Here we report calculated mean nearest-neighbour distance and surface energy for 11 films with (11-20) faces. All values come from SevenNet-0 calculations run in SevenNet 0.13.0.

| crystal | crystal structure | film | mean nearest-neighbour distance (Å) | surface energy (J/m²) |
|---|---|---|---|---|
| Ga2SbP(11-20) | P3m1 | 4.1 Å | 2.413 | 0.322 |
| AgAu(11-20) | R-3m | 7.3 Å | 2.864 | 0.877 |
| Al3CuPt(11-20) | P3m1 | 4.2 Å | 2.527 | 1.060 |
| NaLuS2(11-20) | R-3m | 7.7 Å | 2.627 | 0.809 |
| Zn5Te4Se(11-20) | R3m | 8.5 Å | 2.568 | 0.203 |
| GaIn2AsP2(11-20) | P3m1 | 4.1 Å | 2.460 | 0.424 |
| CoCu(11-20) | WC type | 8.6 Å | 2.394 | 1.847 |
| CoRu(11-20) | R-3m | 3.9 Å | 2.247 | 2.844 |
| GaInAsN(11-20) | P3m1 | 5.4 Å | 2.164 | 0.013 |
| CsGeBr3(11-20) | R3m | 8.0 Å | 2.776 | 0.032 |
| MoP(11-20) | WC type | 6.4 Å | 2.410 | 1.520 |

The mean nearest-neighbour distance and the surface energy do not appear to be related in any systematic way here. Ga2SbP(11-20) and CoCu(11-20) have almost the same mean nearest-neighbour distance (2.413 Å and 2.394 Å) but a clearly different surface energy: 0.322 J/m² against 1.847 J/m². The mean nearest-neighbour distance is largest for AgAu(11-20) (2.864 Å) and smallest for GaInAsN(11-20) (2.164 Å).